## Data on crystals of space group R32: volume per atom, formation energy, maximum atomic spin moment and band gap on the k-point mesh

Calculations with PBE+U in VASP provided the volume per atom, formation energy, maximum atomic spin moment and band gap on the k-point mesh for the 15 crystals of space group R32 in the following table. A gap below 0.1 eV counts as zero.

```
crystal	volume per atom (Å³)	formation energy (eV/atom)	max. spin moment of an atom (μB)	gap on the k-point mesh (eV)
Ca6ScCo3O12	11.51	-2.705	0.0	1.67
SrV2Bi2O7	18.86	-2.168	1.8	1.62
LaV3B4O12	10.69	-2.902	1.9	1.75
BaNi2Bi2O7	18.92	-1.540	2.0	2.03
CaCo2C2O7	14.89	-1.929	2.6	1.95
Sr6Cr2Rh3O15	13.98	-2.406	2.8	0.00
Ba6Cr5O15	15.12	-2.659	2.9	0.48
LaCr3B4O12	10.41	-2.847	2.9	2.92
LaMn2PbO6	12.18	-2.342	3.7	0.00
BaCr2Fe2O7	19.86	-1.946	4.1	1.99
Sr7FeIr2O12	14.60	-2.498	4.2	0.00
Sr7MnIr2O12	14.74	-2.555	4.5	0.00
Ca7MnIr2O12	12.85	-2.628	4.5	0.00
Ca7MnPt2O12	12.93	-2.619	4.6	2.18
GdGa3B4O12	10.03	-2.770	6.8	4.31
```

Crystals with a higher formation energy mostly have a larger volume per atom as well. This does not hold for LaMn2PbO6 and Ba6Cr5O15. The formation energy of LaMn2PbO6 is higher (-2.342 eV/atom against -2.659 eV/atom), while its volume per atom is smaller (12.18 Å³ against 15.12 Å³). Of all entries, BaCr2Fe2O7 has the largest volume per atom (19.86 Å³) and GdGa3B4O12 the smallest (10.03 Å³). Split by whether they contain barium, the crystals give mean values of volume per atom of 17.97 Å³ for the 3 that do and 13.14 Å³ for those that do not.